Listed here are 10 crystals of space group Pa-3 and their linear thermal expansion coefficient at 300 K, formation energy, elastic constant C12 and mean nearest-neighbour distance, each value calculated by VASP with PBEsol.

| crystal | linear thermal expansion at 300 K (×10⁻⁶/K) | formation energy (eV/atom) | C12 (GPa) | mean nearest-neighbour distance (Å) |
|---|---|---|---|---|
| SnO2 | 5 | −1.695 | 145.5 | 2.0898 |
| PtP2 | 5 | −0.784 | 79.8 | 2.2537 |
| PtAs2 | 7 | −0.550 | 71.8 | 2.4512 |
| OsS2 | 5 | −0.507 | 82.7 | 2.2807 |
| PtSb2 | 8 | −0.505 | 64.3 | 2.6764 |
| FeSe2 | 9 | −0.450 | 47.0 | 2.3585 |
| CoSe2 | 10 | −0.377 | 60.1 | 2.3694 |
| PtBi2 | 10 | −0.243 | 65.5 | 2.7774 |
| CuS2 | 14 | −0.195 | 71.3 | 2.1542 |
| CuSe2 | 14 | −0.113 | 61.2 | 2.4182 |

The highest elastic constant C12 belongs to SnO2 (145.5 GPa), the lowest elastic constant C12 to FeSe2 (47.0 GPa). A larger linear thermal expansion coefficient at 300 K generally goes with a lower elastic constant C12 here, though not in every case. CuS2 and FeSe2 go against this: CuS2 has the larger linear thermal expansion coefficient at 300 K (14 ×10⁻⁶/K against 9 ×10⁻⁶/K) but the higher elastic constant C12 (71.3 GPa against 47.0 GPa).